The table that follows reports the minimum direct gap and electron affinity of 8 sheets that contain sulfur, each calculated with LDA in GPAW 26.7.0. The calculations start from structures that had already been relaxed with PBE+D3(BJ).

| crystal | form | minimum direct gap (eV) | electron affinity (eV) |
|---|---|---|---|
| Sb6Te8S | 2 layers | 0.5 | 4.4 |
| Hf4Se3S5 | single layer | 0.7 | 5.4 |
| Au2WS4 | 3 layers | 1.0 | 4.5 |
| ZrS2 | single layer | 1.4 | 5.6 |
| SnS2 | turned 180°, S over S | 1.6 | 5.5 |
| HfS2 | parallel, S over S | 1.7 | 5.6 |
| MoS2 | single layer | 1.8 | 4.4 |
| PtS2 | single layer | 1.9 | 4.8 |

No clear connection between the minimum direct gap and the electron affinity emerges from these values.